**Crystals of space group I4/mmm that contain aluminium compared by basal-plane thermal expansion coefficient at 300 K and elastic constant C13**

The rows hold 6 crystals of space group I4/mmm that contain aluminium. Their basal-plane thermal expansion coefficient at 300 K and elastic constant C13 are calculated values, obtained with PBEsol in VASP.

```
crystal  basal-plane thermal expansion coefficient at 300 K (×10⁻⁶/K)  C13 (GPa)
VAl3                                                               10         50
Al3Ag                                                              23         55
Al3Cu                                                              21         58
TaAl3                                                               8         59
Sc3AlN4                                                            15        126
Sc2AlN3                                                            14        130
```

Sc2AlN3 has the highest elastic constant C13 in the table, 130 GPa. VAl3 has the lowest elastic constant C13, 50 GPa. In this table the elastic constant C13 neither rises nor falls with the basal-plane thermal expansion coefficient at 300 K in any clear way.